## Calculated density and lattice parameter a for crystals of the Cu3Au type that contain beryllium

Below are 15 crystals of the Cu3Au type that contain beryllium. Their density and lattice parameter a come from calculations with PBE, run in VASP 6.6.1. Keep in mind that the mean atomic mass is fixed by the formula. It is not an outcome of the calculations.

| crystal | density (g/cm³) | a (Å) | mean atomic mass (u) |
|---|---|---|---|
| Be3B | 2.17 | 3.069 | 9.5 |
| VBe3 | 3.40 | 3.364 | 19.5 |
| Mg3Be | 1.80 | 4.224 | 20.5 |
| Be3Ga | 3.80 | 3.483 | 24.2 |
| BeS3 | 2.92 | 3.927 | 26.3 |
| Sc3Be | 2.98 | 4.312 | 36.0 |
| LuBe3 | 5.94 | 3.836 | 50.5 |
| HfBe3 | 6.86 | 3.678 | 51.4 |
| BeGa3 | 5.54 | 4.029 | 54.5 |
| BeGe3 | 5.54 | 4.060 | 56.7 |
| BeSe3 | 5.45 | 4.217 | 61.5 |
| BeRh3 | 10.17 | 3.729 | 79.4 |
| BeSn3 | 6.45 | 4.546 | 91.3 |
| BeTe3 | 6.44 | 4.657 | 98.0 |
| BeBi3 | 9.40 | 4.825 | 159.0 |

Sorting the rows by mean atomic mass reveals a pattern. Crystals whose mean atomic mass is higher tend to have a lattice parameter a that is larger, though not in every case. BeRh3 and Mg3Be go against this tendency. BeRh3 has the higher mean atomic mass of the two (79.4 u and 20.5 u), but its lattice parameter a of 3.729 Å is smaller than that of Mg3Be, which is 4.224 Å. Of all the crystals here, BeBi3 has the largest lattice parameter a, with 4.825 Å. The smallest lattice parameter a is found for Be3B, with 3.069 Å. The lattice parameter a rises steadily along BeS3 3.927 Å, BeSe3 4.217 Å, BeTe3 4.657 Å. Each step replaces one element by the next one down its group.